This entry covers 7 crystals of three elements. Their band gap and mean nearest-neighbour distance come from AM05 calculations run in SIESTA.

```
crystal           band gap (eV)  mean nearest-neighbour distance (Å)
ZnCd3O4 (Cmmm)             0.00                                2.229
CuAuO2 (R-3m)              0.00                                1.898
AlIn3Pd2 (Cmmm)            0.00                                2.654
Ta3WSi2 (C2)               0.00                                2.555
NbVN2 (P-6m2)              0.00                                2.111
K4HgAs2 (R-3m)             0.86                                2.999
CsLiBr2 (P4/mmm)           3.47                                3.389
```

Crystals with a larger mean nearest-neighbour distance mostly have a larger band gap as well. Of all the crystals listed, CsLiBr2 comes out with the largest mean nearest-neighbour distance (3.389 Å), while CuAuO2 has the smallest (1.898 Å).